Listed below are the density of states near the Fermi level, formation energy and lattice parameter a of 9 crystals of space group P-3m1 that contain tellurium, as obtained from calculations at the LDA level with SIESTA 5.4.2.

```
crystal    DOS within 0.2 eV of the Fermi level (states/eV per atom)  formation energy (eV/atom)   a (Å)
PtSnTe4                                                        0.463                       -0.23  4.0995
Ga2Pb2Te5                                                      0.394                       -0.21  4.2328
GaTlTeSe                                                       0.117                       -0.21  4.0532
Zn2Ga2Te5                                                      0.416                       -0.17  4.0055
Pt2Bi2Te5                                                      0.497                       -0.16  4.0421
GaAuTeSe                                                       0.624                       -0.04  3.7048
GaCuTeSe                                                       0.622                        0.02  3.8427
PdWTe4                                                         0.559                        0.05  3.6524
PdReTe4                                                        0.927                        0.11  3.8772
```

The largest lattice parameter a in the table belongs to Ga2Pb2Te5, with 4.2328 Å. At the other end of the range lies PdWTe4, with 3.6524 Å. On the whole, a higher formation energy is accompanied by a smaller lattice parameter a. PdReTe4 and GaAuTeSe go against this tendency. PdReTe4 has the higher formation energy of the two (0.11 eV/atom against -0.04 eV/atom). Yet its lattice parameter a is larger: 3.8772 Å against 3.7048 Å.

These calculations do not indicate whether each crystal can be produced. Some of the crystals considered exist only on paper.